This entry gives the calculated band gaps for 9 crystals of space group R3m, obtained with r2SCAN in VASP. The crystal structures come from an earlier relaxation with a different method, PBEsol. The formula of each crystal fixes its mean atomic mass, so this column is not a calculated result.

```
crystal       mean atomic mass (u)  band gap (eV)
Zn2Be3Cd2S7                   43.4          2.293
Zn2Be3Cd2Te7                  91.1          1.866
Zn2Be3Cd2Se7                  66.8          1.751
Na2Ta3MnO8                    55.1          0.461
ZnPbSeS                       95.9          0.178
Al2TeC                        48.4          0.167
CdGeP2                        61.7          0.000
MnCo3Ni                       58.1          0.000
In2Ni3PBr                     73.8          0.000
```

The band gap neither rises nor falls all the way along Zn2Be3Cd2S7 2.293 eV, Zn2Be3Cd2Se7 1.751 eV, Zn2Be3Cd2Te7 1.866 eV, where a single element descends its group. No clear pattern connects the mean atomic masses in this table with the band gaps.